**Table of band gaps: crystals that contain zinc**

For 9 crystals that contain zinc we have calculated the band gaps with HSE06, and the runs were done in the unnamed code. The results are tabulated below. The crystal structures had been relaxed beforehand with r2SCAN. Unlike the other columns, the mean atomic mass is not a computed quantity but follows from the formula.

| crystal | mean atomic mass (u) | band gap (eV) |
|---|---|---|
| ZnSn2Pb3Te6 (C2/m) | 141 | 0.50 |
| ZnSb (Pbca) | 94 | 0.64 |
| ZnCr2S4 (spinel) | 43 | 1.67 |
| ZnSiAsP (I2_12_12_1) | 50 | 1.81 |
| ZnGaCuIr (I-4m2) | 98 | 0.00 |
| ZnHg2TeS2 (Imm2) | 110 | 0.73 |
| ZnCN2 (R-3m) | 26 | 3.40 |
| ZnGeO3 (R3c) | 37 | 3.68 |
| ZnGa2O4 (spinel) | 38 | 4.40 |

Band gap runs from 0.00 eV for ZnGaCuIr up to 4.40 eV for ZnGa2O4. On the whole, crystals with a higher mean atomic mass have a smaller band gap. The tendency is not without exceptions. Compare ZnGa2O4 and ZnCN2. Although ZnGa2O4 has the higher mean atomic mass (38 u, with 26 u for ZnCN2), its band gap is larger, at 4.40 eV against 3.40 eV.